## Crystals that contain palladium compared by shear modulus and Debye temperature

The table below lists the shear modulus and Debye temperature of 11 crystals that contain palladium, calculated with SevenNet-0 in SevenNet. Not every crystal here has necessarily been made. Calculations like these cannot tell which ones can be, and some exist only on paper.

```json
[
  {"crystal": "FeCo2Pd", "structure": "P4mm", "shear modulus (GPa)": 56.2, "elastic Debye temperature (K)": 348},
  {"crystal": "HfCo2PdSi4", "structure": "Pm", "shear modulus (GPa)": 43.8, "elastic Debye temperature (K)": 333},
  {"crystal": "NiPdB", "structure": "Pmn2_1", "shear modulus (GPa)": 20.2, "elastic Debye temperature (K)": 232},
  {"crystal": "CoNiPd4Sn2", "structure": "Pmmm", "shear modulus (GPa)": 40.5, "elastic Debye temperature (K)": 265},
  {"crystal": "Fe2CoNi4Pd", "structure": "Pmmm", "shear modulus (GPa)": 47.5, "elastic Debye temperature (K)": 338},
  {"crystal": "Ni3Ag2PdSn2", "structure": "Pm", "shear modulus (GPa)": 20.4, "elastic Debye temperature (K)": 195},
  {"crystal": "Ni2PdPt", "structure": "P2/m", "shear modulus (GPa)": 62.4, "elastic Debye temperature (K)": 310},
  {"crystal": "PdPt2IrSi4", "structure": "Pm", "shear modulus (GPa)": 20.5, "elastic Debye temperature (K)": 187},
  {"crystal": "AlCuPd2", "structure": "Pmma", "shear modulus (GPa)": 27.5, "elastic Debye temperature (K)": 245},
  {"crystal": "InCu4Pd", "structure": "F-43m", "shear modulus (GPa)": 26.6, "elastic Debye temperature (K)": 235},
  {"crystal": "Ni2PdPtGe4", "structure": "Pm", "shear modulus (GPa)": 27.0, "elastic Debye temperature (K)": 227}
]
```

The shear modulus mostly rises along with the Debye temperature. NiPdB does not fit this tendency. Its Debye temperature is higher than that of PdPt2IrSi4 (232 K against 187 K), yet its shear modulus is lower (20.2 GPa against 20.5 GPa). Of all the crystals listed, FeCo2Pd comes out with the highest Debye temperature (348 K), while PdPt2IrSi4 has the lowest (187 K).